# Calculated effective hole mass, effective electron mass and band gap of crystals that contain magnesium

The effective hole mass, effective electron mass and band gap of the 8 crystals that contain magnesium in the following table are calculated values, obtained with r2SCAN+D4 as implemented in VASP. The crystal structures used here had been relaxed beforehand with r2SCAN. The mean atomic mass listed in the table is not a result of the calculations but follows directly from the chemical formula.

```
crystal       structure  hole mass (mₑ)  electron mass (mₑ)  mean atomic mass (u)  band gap (eV)
Mg3Zn2CdO6         P3m1             1.3               0.326                 34.34          1.419
MgInSiN3             Cc             1.0               0.301                 34.87          2.516
Mg7HgTe8             Pm             0.4               0.198                 86.97          1.738
MgZnSe2             R3m             0.4               0.163                 61.91          2.239
Mg3Zn2CdSe6        P3m1             0.5               0.158                 65.83          1.848
Mg3Zn2CdTe6        P3m1             0.4               0.145                 90.14          1.631
MgCd2HgTe2S2         Cm             0.3               0.125                 96.13          0.479
MgHg4S5             I-4             0.2               0.078                 98.70          0.565
```

Among the entries, Mg3Zn2CdO6 has the largest effective hole mass at 1.3 mₑ, while MgHg4S5 has the smallest, at 0.2 mₑ. In general, a higher mean atomic mass goes along with a smaller effective hole mass in this set. The tendency does not hold for every pair. Mg3Zn2CdSe6 has the higher mean atomic mass (65.83 u against 61.91 u for MgZnSe2), yet its effective hole mass of 0.5 mₑ is larger than that of MgZnSe2, at 0.4 mₑ.